Computed elastic constant C11 and formation energy: crystals that contain yttrium

The table lists elastic constant C11 and formation energy for 6 crystals that contain yttrium, calculated with PBE in CP2K 2026.2.

\begin{tabular}{lrr}
\hline
crystal & C11 (GPa) & formation energy (eV/atom) \\
\hline
YNbGe2O8 (I-4) & 337.8 & -2.259 \\
YSc2InN4 (P4/mmm) & 314.8 & -1.237 \\
YPd2Si2 (I4/mmm) & 196.1 & -0.927 \\
YBi (rock salt) & 130.3 & -0.906 \\
KYS2 (R-3m) & 92.1 & -1.961 \\
LiY3Se2S3 (P-62m) & 53.6 & -1.538 \\
\hline
\end{tabular}

Of all crystals here, YBi has the highest formation energy and YNbGe2O8 the lowest. In this table the formation energy and the elastic constant C11 show no clear relation.